The following table gives the ionisation energy and band gap of 10 films with (100) faces that contain oxygen. Every value in it was calculated with PBEsol in VASP 6.6.1.

| crystal | crystal structure | film | ionisation energy (eV) | band gap (eV) |
|---|---|---|---|---|
| V2CuO6(100) | P-1 | 3.5 Å | 6.495 | 0.5 |
| Ba2SnPbO6(100) | – | 9 Å, O at the surface | 5.935 | 0.5 |
| SnO2(100) | – | 11 Å, O at the surface | 7.282 | 0.8 |
| Ti4SeO7(100) | – | 12 Å, Se at the surface | 6.496 | 1.2 |
| TiSnO4(100) | Pmn2_1 | 4.6 Å | 6.062 | 1.4 |
| HfSnO4(100) | Cmmm | 13.6 Å | 7.564 | 1.5 |
| GaInO3(100) | C2/m | 19.0 Å | 6.692 | 1.7 |
| SiO2(100) | P4_12_12 | 10.0 Å | 7.515 | 2.2 |
| HfTiO4(100) | P2_1 | 4.9 Å | 7.379 | 2.7 |
| ZrO2(100) | Pca2_1 | 10.5 Å | 7.340 | 3.5 |

As a rough rule, the higher the ionisation energy, the larger the band gap, with some exceptions. I would point to HfSnO4(100) and ZrO2(100) as a case that goes against this. Although HfSnO4(100) has the higher ionisation energy (7.564 eV, compared with 7.340 eV), its band gap (1.5 eV) is smaller than that of ZrO2(100) (3.5 eV). Of the crystals in the table, 4 contain tin. Their mean band gap is 1.1 eV, against 2.0 eV for the remaining ones. The ionisation energy hardly separates SnO2(100) from ZrO2(100), at 7.282 eV and 7.340 eV, while the band gap does, at 0.8 eV and 3.5 eV.